## Calculated effective electron mass and minimum direct gap for sheets that contain bismuth

The table below lists the effective electron mass and minimum direct gap of 9 sheets that contain bismuth. All values were calculated with PBE+D3(BJ) in GPAW.

```json
[
  {"crystal": "BiSbTe3", "form": "3 layers", "electron mass (mₑ)": 0.09, "minimum direct gap (eV)": 0.3},
  {"crystal": "Bi2Te2S", "form": "3 layers", "electron mass (mₑ)": 0.08, "minimum direct gap (eV)": 0.4},
  {"crystal": "Bi2Sb2Te4SeS", "form": "2 layers", "electron mass (mₑ)": 0.11, "minimum direct gap (eV)": 0.4},
  {"crystal": "Bi2Te3", "form": "3 layers", "electron mass (mₑ)": 0.08, "minimum direct gap (eV)": 0.5},
  {"crystal": "BiAsTeSe2", "form": "2 layers", "electron mass (mₑ)": 0.09, "minimum direct gap (eV)": 0.6},
  {"crystal": "Bi2SeS2", "form": "2 layers", "electron mass (mₑ)": 0.14, "minimum direct gap (eV)": 0.6},
  {"crystal": "InBiSe3", "form": "3 layers", "electron mass (mₑ)": 0.34, "minimum direct gap (eV)": 0.9},
  {"crystal": "BiTeCl", "form": "2 layers", "electron mass (mₑ)": 0.18, "minimum direct gap (eV)": 1.1},
  {"crystal": "BiSbI6", "form": "single layer", "electron mass (mₑ)": 0.37, "minimum direct gap (eV)": 2.5}
]
```

Of all the crystals in the table, BiSbI6 has the largest minimum direct gap, at 2.5 eV, and BiSbTe3 has the smallest minimum direct gap, at 0.3 eV. There is a tendency in the table: where the effective electron mass is larger, the minimum direct gap is usually larger as well. It is a tendency, not a strict law, so some crystals may not follow it. We can see an exception when we compare BiSbTe3 with Bi2Te3. BiSbTe3 has the larger effective electron mass (0.09 mₑ against 0.08 mₑ), and yet its minimum direct gap of 0.3 eV is smaller than the 0.5 eV of Bi2Te3. If we pick out the 6 crystals that contain tellurium, their mean minimum direct gap comes to 0.6 eV. The others have a mean minimum direct gap of 1.3 eV.